For 16 films that contain ruthenium, the net spin moment per atom and mean nearest-neighbour distance given here were computed at the PBEsol level using VASP.

<table>
<tr><th>crystal</th><th>crystal structure</th><th>film</th><th>net moment per atom (μB)</th><th>mean nearest-neighbour distance (Å)</th></tr>
<tr><td>AlCoNiRu(110)</td><td>F-43m</td><td>6.1 Å</td><td>0.36</td><td>2.42</td></tr>
<tr><td>Fe2PdRu(110)</td><td>P4/mmm</td><td>6.3 Å</td><td>1.85</td><td>2.51</td></tr>
<tr><td>Ru3W3Se2O10(100)</td><td>–</td><td>10 Å, Se at the surface</td><td>0.09</td><td>1.99</td></tr>
<tr><td>CoRu(001)</td><td>–</td><td>8 Å, Ru at the surface</td><td>0.93</td><td>2.40</td></tr>
<tr><td>Al2CoRu(110)</td><td>P4/mmm</td><td>4.1 Å</td><td>0.28</td><td>2.43</td></tr>
<tr><td>CoNiRu2(110)</td><td>Pmmm</td><td>8.4 Å</td><td>0.33</td><td>2.48</td></tr>
<tr><td>LaMnRuSi2(100)</td><td>I-4m2</td><td>4.1 Å</td><td>0.69</td><td>2.49</td></tr>
<tr><td>CoRuSi2(100)</td><td>P2_1</td><td>13.7 Å</td><td>0.07</td><td>2.31</td></tr>
<tr><td>FeRu(001)</td><td>Fd-3m</td><td>7.3 Å</td><td>0.97</td><td>2.45</td></tr>
<tr><td>Co3RhRu2(100)</td><td>–</td><td>9 Å, Rh at the surface</td><td>0.80</td><td>2.44</td></tr>
<tr><td>ScTaFeRu(110)</td><td>P4mm</td><td>4.4 Å</td><td>0.31</td><td>2.46</td></tr>
<tr><td>CoNiRu(010)</td><td>Pmm2</td><td>12.5 Å</td><td>0.59</td><td>2.43</td></tr>
<tr><td>Fe3Ni5Ru2(110)</td><td>–</td><td>9 Å, Ru at the surface</td><td>1.32</td><td>2.45</td></tr>
<tr><td>CoRuSiGe(001)</td><td>P2_1</td><td>9.4 Å</td><td>0.21</td><td>2.34</td></tr>
<tr><td>AlCo2Ru(110)</td><td>–</td><td>8 Å, Ru at the surface</td><td>0.67</td><td>2.44</td></tr>
<tr><td>SmRuSi(100)</td><td>P4/nmm</td><td>4.2 Å</td><td>1.92</td><td>2.50</td></tr>
</table>

Taken as a whole, the entries with a larger net spin moment per atom also show a larger mean nearest-neighbour distance in most cases. A case that does not fit is the comparison of CoRu(001) (net spin moment per atom 0.93 μB, mean nearest-neighbour distance 2.40 Å) with ScTaFeRu(110) (net spin moment per atom 0.31 μB, mean nearest-neighbour distance 2.46 Å), where the larger net spin moment per atom is accompanied by a smaller mean nearest-neighbour distance.

Among the crystals listed, SmRuSi(100) has the largest net spin moment per atom, at 1.92 μB, while CoRuSi2(100) has the smallest, at 0.07 μB. The 9 crystals that contain cobalt have a mean net spin moment per atom of 0.47 μB, compared with 1.02 μB for the others.